Volume per atom and minimum direct gap for a set of crystals that contain silicon

Listed below are 17 crystals that contain silicon with their volume per atom and minimum direct gap. The values were calculated in VASP at the r2SCAN+rVV10 level.

```
crystal         structure  volume per atom (Å³)  minimum direct gap (eV)
SiO2               P6_422                13.605                      6.4
SiHCl2             P2_1/c                22.317                      5.0
TiSiO4              F-43m                20.470                      4.8
SiS2            CdI2 type                18.256                      2.3
TaCoSi       half-Heusler                14.512                      1.9
SiTe2              P2_1/c                33.690                      1.5
CaAlSiH              P3m1                17.279                      1.5
VCoSi        half-Heusler                12.916                      1.4
CrSi2              P6_422                11.544                      0.8
Si7Sn               I-42m                21.556                      0.8
SiGe5                P3m1                22.238                      0.7
ZnCuAgSiSe4           I-4                22.329                      0.7
SiPbTeC               R3m                26.639                      0.7
OsSi                P2_13                13.450                      0.7
SiGe3               P-3m1                21.971                      0.6
SiGe3                P3m1                21.979                      0.3
Ru2SiGe              P2_1                13.647                      0.3
```

The volume per atom ranged from 11.544 Å³ for CrSi2 to 33.690 Å³ for SiTe2. In this set of crystals, the volume per atom gave no clear indication of the minimum direct gap. The volume per atom of SiHCl2, 22.317 Å³, was close to that of SiGe3 (P-3m1), 21.971 Å³. Their minimum direct gaps differed clearly, however: 5.0 eV against 0.6 eV.